We consider 13 crystals that contain carbon. For each of them, shear modulus and maximum zone-centre phonon frequency without LO shift were calculated with MACE-MPA-0, using MACE.

\begin{tabular}{lrrr}
\hline
crystal & structure & shear modulus (GPa) & max. phonon at Γ, no LO shift (cm⁻¹) \\
\hline
In2CS & R3m & 15.45 & 444.39 \\
GeSn2C & Pmn2\_1 & 32.23 & 456.45 \\
NbCrSiC & P4/mmm & 54.01 & 462.95 \\
Nb4ZnPbC2 & P-6m2 & 58.54 & 481.40 \\
HfV5CN5 & P3m1 & 114.50 & 493.89 \\
TaW2CN2 & Amm2 & 162.86 & 535.77 \\
Ta2VCN2 & Amm2 & 70.38 & 591.37 \\
ZnAlNi6C2 & P4/mmm & 67.36 & 597.94 \\
NbW2CN2 & Pm & 63.59 & 616.36 \\
TiVC & P4/nmm & 139.83 & 620.27 \\
Hf2Ti2NbC5 & Imm2 & 189.25 & 639.61 \\
Nb2MoCN2 & I4/mmm & 81.08 & 675.16 \\
Hf2Ta3CrC6 & Cm & 191.18 & 746.58 \\
\hline
\end{tabular}

There is a general trend between the shear modulus and the maximum zone-centre phonon frequency without LO shift. It is not strict, but a higher shear modulus mostly means a higher maximum zone-centre phonon frequency without LO shift. An exception to the trend: HfV5CN5 has a higher shear modulus than NbW2CN2 (114.50 GPa against 63.59 GPa), but a lower maximum zone-centre phonon frequency without LO shift (493.89 cm⁻¹ against 616.36 cm⁻¹).

We find the same kind of exception for TaW2CN2 and Nb2MoCN2. Here TaW2CN2 has the higher shear modulus, 162.86 GPa compared with 81.08 GPa. Its maximum zone-centre phonon frequency without LO shift should then follow the tendency. Instead, the maximum zone-centre phonon frequency without LO shift of TaW2CN2 is lower, at 535.77 cm⁻¹ compared with 675.16 cm⁻¹ for Nb2MoCN2. For Hf2Ta3CrC6 the maximum zone-centre phonon frequency without LO shift is 746.58 cm⁻¹, the highest value in the table. For In2CS it is 444.39 cm⁻¹, the lowest value.